Record of Poisson's ratio, Debye temperature and band gap for crystals of space group Cmcm

The table below lists the Poisson's ratio, Debye temperature and band gap of 6 crystals of space group Cmcm, all calculated with PBE in VASP 6.6.1.

```
crystal      Poisson's ratio  elastic Debye temperature (K)  band gap (eV)
Na2AgAs                 0.27                          227.4           0.71
Si                      0.25                          558.7           0.52
NaLiH4Cl2O2             0.27                          366.1           5.15
Na2AgSb                 0.26                          202.2           0.63
BiAsO4                  0.28                          276.9           1.92
LiTaO3                  0.36                          275.3           3.67
```

The table showed a tendency for the Poisson's ratio to be higher in crystals whose band gap was larger. One case ran the other way: NaLiH4Cl2O2, with the larger band gap (5.15 eV against 1.92 eV for BiAsO4), had a Poisson's ratio of 0.27, lower than the 0.28 of BiAsO4.